Crystals that contain scandium: band gaps

Below are 8 crystals that contain scandium. Their band gaps were calculated with PBE. The program was FLEUR MaX-R8.1. Note the difference between the columns. The mean atomic mass follows from the formula, not from the calculations.

| crystal | structure | band gap (eV) | mean atomic mass (u) |
|---|---|---|---|
| ScAl3N4 | Pmm2 | 2.6 | 22.7 |
| Lu2ScGa9 | P-3m1 | 0.0 | 85.2 |
| ScNiSb | half-Heusler | 0.3 | 75.1 |
| ScTaPb2S6 | C2/m | 0.6 | 83.3 |
| Sc3AlSi | Pm-3m | 0.0 | 38.0 |
| Sc2GaInN4 | Pmm2 | 1.6 | 41.3 |
| Sc3InN4 | Cmmm | 0.8 | 38.2 |
| Mg3Sc2N4 | C2/c | 1.8 | 24.3 |

As a rule, a larger band gap goes with a lower mean atomic mass in this table. Not every pair follows the trend. For ScTaPb2S6, the band gap is 0.6 eV and the mean atomic mass is 83.3 u. For Sc3AlSi, they are 0.0 eV and 38.0 u. So ScTaPb2S6 has the larger band gap but the higher mean atomic mass. Split the table into two groups. The 4 crystals that contain nitrogen have a mean band gap of 1.7 eV. The rest have a mean of 0.2 eV.